## Maximum gap near the Fermi level and change in volume per atom of point defects in crystals that contain sulfur

The table we put together listed the maximum gap near the Fermi level and change in volume per atom of 9 point defects in crystals that contain sulfur, all calculated with r2SCAN in the unnamed plane-wave code.

```
crystal      crystal structure                      defect  max. gap near the Fermi level (eV)  change in volume (%)
PbS                  rock salt  Br-doped, cell of 32 atoms                               0.552                 1.493
SnS                       Pnma  As-doped, cell of 32 atoms                               0.575                −1.478
CuInS2                   P-4m2                      25% Zn                               0.700                −3.314
MgPb5Se4S2                C2/m  Sn-doped, cell of 48 atoms                               0.893                −0.236
Cd5HgSe5S                   R3  Li-doped, cell of 24 atoms                               1.047                −1.842
Zn5Cd2Se2S5                R3m  Cl-doped, cell of 42 atoms                               1.588                 1.237
MgCu2SiS4               Pmn2_1  Se-doped, cell of 32 atoms                               2.124                 1.011
ZnS                zinc blende                     3.7% Au                               2.132                 0.554
Li2S              antifluorite                    12.5% Cl                               3.555                 1.023
```

The changes in volume per atom and maximum gaps near the Fermi level in the table did not line up in any clear way. For Se-doped MgCu2SiS4 and Li2S with 12.5% Cl the change in volume per atom was practically the same (1.011 % and 1.023 %), while the maximum gap near the Fermi level was not, with 2.124 eV for Se-doped MgCu2SiS4 and 3.555 eV for Li2S with 12.5% Cl. Br-doped PbS stood out with the largest change in volume per atom of the set, 1.493 %, and CuInS2 with 25% Zn with the smallest change in volume per atom, −3.314 %.